Mean nearest-neighbour distance, Young's modulus, bulk modulus and transverse speed of sound computed for crystals of three elements

For 9 crystals of three elements, mean nearest-neighbour distance, Young's modulus, bulk modulus and transverse speed of sound were computed at the Stillinger-Weber level with LAMMPS 22 Jul 2025, as listed below.

```
crystal   structure  mean nearest-neighbour distance (Å)  Young's modulus (GPa)  bulk modulus (GPa)  transverse speed of sound (km/s)
Hg2TeS        P-4m2                               2.6158                     45                  51                              1.43
Hg4Se3S          Pm                               2.5856                     54                  55                              1.57
ZnCd2Te3       P3m1                               2.7157                     53                  47                              1.86
Cd6TeS5        P3m1                               2.5430                     89                  59                              2.66
Zn5Se2S3      I-4m2                               2.3813                     75                  79                              2.47
Hg3TeS2        P3m1                               2.5746                     48                  56                              1.49
Zn4Te3Se       Amm2                               2.5526                     69                  65                              2.16
Hg4Te3Se      I-42m                               2.7053                     41                  44                              1.37
Zn3CdSe4      P-4m2                               2.4821                     75                  62                              2.30
```

As a rule, the entries with higher transverse speeds of sound also show higher Young's moduli. Compare ZnCd2Te3 with Hg4Se3S: transverse speed of sound 1.86 km/s and 1.57 km/s, Young's modulus 53 GPa and 54 GPa. Here the higher transverse speed of sound comes with the lower Young's modulus.